# Data on elastic constant C44, Young's modulus and formation energy for crystals that contain scandium

Using UPET at the PET-OMat-S level, we calculated the elastic constant C44, Young's modulus and formation energy of 9 crystals that contain scandium. The table summarizes the results.

\begin{tabular}{lrrrr}
\hline
crystal & structure & C44 (GPa) & Young's modulus (GPa) & formation energy (eV/atom) \\
\hline
ScAlGaN3 & I4mm & 179.39 & 347 & -1.007 \\
ScVHg & I4mm & 60.09 & 89 & 0.109 \\
SmScIr4 & F-43m & 95.33 & 208 & -0.734 \\
ScPd3 & Cu3Au type & 78.68 & 138 & -0.849 \\
Sc3GeSn & Pm-3m & 19.35 & 93 & -0.408 \\
Sc2AlN3 & P-3m1 & 128.66 & 336 & -1.672 \\
Sc3SnC & Pm-3m & 73.96 & 189 & -0.815 \\
Lu3Sc5Se & P-62m & 37.61 & 75 & -0.340 \\
KLi6Sc & R-3m & 7.04 & 11 & 0.185 \\
\hline
\end{tabular}

- At the extremes of formation energy lie KLi6Sc, with 0.185 eV/atom, and Sc2AlN3, with -1.672 eV/atom.
- In most cases, the Young's modulus is lower where the formation energy is higher.
- SmScIr4 departs from this trend: its formation energy of -0.734 eV/atom exceeds the -0.849 eV/atom of ScPd3, yet its Young's modulus of 208 GPa is higher than the 138 GPa of ScPd3.